### Computed band gaps for crystals that contain nitrogen

The table below holds the band gaps of 14 crystals that contain nitrogen, obtained from HSE06@PBE calculations performed in GPAW 26.7.0. Before the calculations, each crystal structure was relaxed with LDA. Unlike the other columns, the mean atomic mass comes directly from the formula, not from the calculations.

\begin{tabular}{lrrr}
\hline
crystal & structure & mean atomic mass (u) & band gap (eV) \\
\hline
LiNO3 & R-3c & 13.8 & 5.381 \\
B2PN & Cm & 16.7 & 1.944 \\
NaNO3 & R-3c & 17.0 & 5.355 \\
Si3N4 & P6\_3/m & 20.0 & 5.861 \\
KNO3 & Pnma & 20.2 & 4.979 \\
AlN & zinc blende & 20.5 & 4.648 \\
Be2SiSnN4 & I-42m & 27.6 & 4.195 \\
Si5PbN8 & Pm & 32.8 & 2.999 \\
AgNO3 & R-3c & 34.0 & 3.184 \\
Al2InN3 & P3m1 & 35.1 & 2.432 \\
Ge3N4 & P31c & 39.1 & 3.983 \\
Nb3Ga3N8 & P-6 & 42.9 & 1.986 \\
GaIn3N4 & P6\_3mc & 58.8 & 1.163 \\
Sn3N4 & P6\_3/m & 58.9 & 1.462 \\
\hline
\end{tabular}

The band gap spans from 1.163 eV for GaIn3N4 to 5.861 eV for Si3N4. A larger band gap mostly goes with a lower mean atomic mass. The trend does not hold for Be2SiSnN4 and B2PN. Although the band gap of Be2SiSnN4 is larger (4.195 eV versus 1.944 eV), its mean atomic mass, 27.6 u, is higher than that of B2PN, 16.7 u.